For 17 crystals of three elements I calculated the density, elastic constant C44 and elastic constant C33 with PET-OMat-S, using UPET, and collected the results in the table below. Unlike the other columns, the mean atomic mass is simply worked out from the formula.

```json
[
  {"crystal": "NdSn2Pb", "structure": "P4/mmm", "density (g/cm³)": 8.626, "C44 (GPa)": 21.42, "C33 (GPa)": 60.7, "mean atomic mass (u)": 147.22},
  {"crystal": "Co2AgIr", "structure": "P3m1", "density (g/cm³)": 12.698, "C44 (GPa)": 44.63, "C33 (GPa)": 272.0, "mean atomic mass (u)": 104.49},
  {"crystal": "Ga2SnTe", "structure": "I-42d", "density (g/cm³)": 5.095, "C44 (GPa)": 24.19, "C33 (GPa)": 53.6, "mean atomic mass (u)": 96.44},
  {"crystal": "Ni2Cu2Ir", "structure": "R-3m", "density (g/cm³)": 11.909, "C44 (GPa)": 75.55, "C33 (GPa)": 317.8, "mean atomic mass (u)": 87.34},
  {"crystal": "Fe3Ni2Pt", "structure": "P3m1", "density (g/cm³)": 10.824, "C44 (GPa)": 38.76, "C33 (GPa)": 350.6, "mean atomic mass (u)": 80.00},
  {"crystal": "Zn3CdSe4", "structure": "P-4m2", "density (g/cm³)": 5.166, "C44 (GPa)": 32.14, "C33 (GPa)": 74.1, "mean atomic mass (u)": 78.05},
  {"crystal": "SnSeS", "structure": "R3m", "density (g/cm³)": 4.881, "C44 (GPa)": 22.00, "C33 (GPa)": 77.2, "mean atomic mass (u)": 76.58},
  {"crystal": "Fe3Co3Pd", "structure": "R3", "density (g/cm³)": 8.918, "C44 (GPa)": 38.47, "C33 (GPa)": 260.2, "mean atomic mass (u)": 64.39},
  {"crystal": "CoNi2Cu", "structure": "P4mm", "density (g/cm³)": 9.028, "C44 (GPa)": 115.87, "C33 (GPa)": 241.8, "mean atomic mass (u)": 59.97},
  {"crystal": "MnFe2Ni9", "structure": "P4/mmm", "density (g/cm³)": 8.659, "C44 (GPa)": 134.02, "C33 (GPa)": 241.8, "mean atomic mass (u)": 57.91},
  {"crystal": "Mg2ZnAs2", "structure": "P-4m2", "density (g/cm³)": 4.355, "C44 (GPa)": 39.19, "C33 (GPa)": 98.9, "mean atomic mass (u)": 52.77},
  {"crystal": "ZrSiS", "structure": "P4/nmm", "density (g/cm³)": 4.891, "C44 (GPa)": 87.94, "C33 (GPa)": 201.1, "mean atomic mass (u)": 50.46},
  {"crystal": "CdCu2O3", "structure": "I-4m2", "density (g/cm³)": 6.277, "C44 (GPa)": 30.13, "C33 (GPa)": 84.0, "mean atomic mass (u)": 47.92},
  {"crystal": "Mg4CBr4", "structure": "I4/mmm", "density (g/cm³)": 3.909, "C44 (GPa)": 17.17, "C33 (GPa)": 83.4, "mean atomic mass (u)": 47.65},
  {"crystal": "K4CdP2", "structure": "R-3m", "density (g/cm³)": 2.130, "C44 (GPa)": 5.39, "C33 (GPa)": 36.7, "mean atomic mass (u)": 47.25},
  {"crystal": "ScZnSi", "structure": "P-6m2", "density (g/cm³)": 4.520, "C44 (GPa)": 69.95, "C33 (GPa)": 57.7, "mean atomic mass (u)": 46.14},
  {"crystal": "Co4NiSi10", "structure": "I4/mmm", "density (g/cm³)": 4.956, "C44 (GPa)": 81.03, "C33 (GPa)": 225.4, "mean atomic mass (u)": 38.35}
]
```

Of all the entries, K4CdP2 has the lowest elastic constant C33 (36.7 GPa), while Fe3Ni2Pt has the highest (350.6 GPa). Looking down the columns, crystals with a higher density usually also show a higher elastic constant C33.

For NdSn2Pb and Mg2ZnAs2, the density is 8.626 g/cm³ and 4.355 g/cm³, and the elastic constant C33 is 60.7 GPa and 98.9 GPa. Here the crystal with the higher density has the lower elastic constant C33, against the tendency. NdSn2Pb and MnFe2Ni9 have nearly the same density (8.626 g/cm³ and 8.659 g/cm³), but their elastic constant C33 differs clearly: 60.7 GPa against 241.8 GPa.